Using the unnamed code with r2SCAN, we calculated the formation energy, basal-plane Drude plasma energy and phonon-limited resistivity at 300 K of 8 crystals of space group I4/mmm. The results are tabulated here.

```
crystal,formation energy (eV/atom),basal-plane Drude plasma energy (eV),resistivity from phonons at 300 K (μΩ cm)
Ta2V,0.0264,7.595,26.6
V3Pd2,-0.2260,5.082,22.2
Hf2TaC3,-1.0313,5.615,16.5
CaCo2Ge2,-0.4106,3.363,13.3
Ta3Mo2,-0.1727,7.499,10.0
Ta2Mo3,-0.1966,7.388,5.7
Pt2Si,-0.7694,6.167,4.2
CuAg3,0.0900,9.009,2.3
```

Across the set, basal-plane Drude plasma energy spans 3.363 eV (CaCo2Ge2) to 9.009 eV (CuAg3). A higher basal-plane Drude plasma energy mostly goes with a higher formation energy, though not in every case. An exception is Hf2TaC3, whose basal-plane Drude plasma energy of 5.615 eV exceeds that of CaCo2Ge2 (3.363 eV), yet whose formation energy (-1.0313 eV/atom) is lower than that of CaCo2Ge2 (-0.4106 eV/atom).